### Table of band gaps for crystals that contain bromine

We calculate the band gaps of 10 crystals that contain bromine with PBEsol+D3(BJ), using GPAW, and collect the results in the table below. A relaxation with r2SCAN provides the crystal structures for these calculations. We take the mean atomic mass from the formula, not from the calculations. Whether all of these crystals can be made remains open, since calculations of this kind do not show it. Some exist only on paper.

\begin{tabular}{lrrr}
\hline
crystal & structure & mean atomic mass (u) & band gap (eV) \\
\hline
Cs2AuPBr6 & P4/mmm & 97 & 0.00 \\
CdSbS2Br & C2/m & 76 & 1.44 \\
KBrF4 & I4/mcm & 32 & 3.25 \\
Rb3SbBr6 & Fm-3m & 86 & 2.77 \\
Ca2SnPBr3 & P4/mmm & 67 & 0.00 \\
Cs3BrCl2 & P-3m1 & 92 & 4.42 \\
CuBr & zinc blende & 72 & 0.36 \\
Cd2Bi2S4IBr & Cm & 98 & 1.61 \\
CsSnBrCl2 & P4/mmm & 80 & 0.42 \\
Cs3P2Br9 & P-3m1 & 84 & 1.67 \\
\hline
\end{tabular}

Sorting by band gap does not bring the mean atomic mass values into any clear order.